We calculated the density of states near the Fermi level and mean nearest-neighbour distance of 13 crystals that contain oxygen with PW91 in SIESTA 5.4.2. The table collects the results.

| crystal | structure | DOS within 0.2 eV of the Fermi level (states/eV per atom) | mean nearest-neighbour distance (Å) |
|---|---|---|---|
| Sr2TaBiO6 | P4/mmm | 0.087 | 2.2498 |
| Ba2NbBiO6 | P4/mmm | 0.108 | 2.2785 |
| Sr2ZrNbO6 | P4/mmm | 0.226 | 2.2178 |
| Li2NiAuO4 | I-4m2 | 0.300 | 2.0357 |
| AlRuSb2O6 | C2/m | 0.368 | 1.9780 |
| TaO2 | rutile | 0.422 | 2.0231 |
| MoPbO3 | cubic perovskite | 0.427 | 2.1817 |
| Ti4O5 | I4/m | 0.446 | 2.0448 |
| WBrO2 | P4/mmm | 0.475 | 2.0883 |
| RhIrO4 | Cmmm | 0.540 | 1.9695 |
| Cs2SiPbO4 | P-3m1 | 0.553 | 2.4456 |
| PdO2 | rutile | 0.871 | 1.9907 |
| Cs2AuPtO6 | Fm-3m | 1.249 | 2.2120 |

In this set, the density of states near the Fermi level does not follow the mean nearest-neighbour distance in any clear way. In the table, the highest density of states near the Fermi level belongs to Cs2AuPtO6 (1.249 states/eV per atom) and the lowest density of states near the Fermi level to Sr2TaBiO6 (0.087 states/eV per atom). A pair with similar mean nearest-neighbour distance but clearly different density of states near the Fermi level is AlRuSb2O6 (1.9780 Å, 0.368 states/eV per atom) and PdO2 (1.9907 Å, 0.871 states/eV per atom).